Results for crystals of three elements: volume per atom and density

Calculations with PBEsol in VASP have given us the volume per atom and density of 10 crystals of three elements, which are set out in the table below. The column for mean atomic mass is derived from the formulas alone and required no calculation.

```
crystal	volume per atom (Å³)	mean atomic mass (u)	density (g/cm³)
BaPbO3 (P6_3/mmc)	17.394	78.5	7.495
Ni8Si5Ge3 (Pm)	12.305	51.7	6.983
B7As2N5 (I-4m2)	7.761	21.1	4.516
InCuAg (Imma)	16.884	95.4	9.384
CuAu5Sn6 (P-3m1)	21.761	146.7	11.196
YSc2N3 (Immm)	12.257	36.8	4.986
GePb3C2 (Cmc2_1)	21.791	119.7	9.122
GaIn4P5 (I-4)	24.221	68.4	4.689
Li6ZnCd (R-3m)	16.788	27.4	2.713
Ag3PS3 (R3c)	20.011	64.4	5.343
```

The volume per atom ranges from 7.761 Å³ for B7As2N5 up to 24.221 Å³ for GaIn4P5. Looking across the table, the mean atomic mass and the volume per atom mostly move together, so that a higher mean atomic mass usually comes with a larger volume per atom. Against this trend, InCuAg combines a higher mean atomic mass than GaIn4P5 (95.4 u versus 68.4 u) with a volume per atom that is smaller (16.884 Å³ versus 24.221 Å³).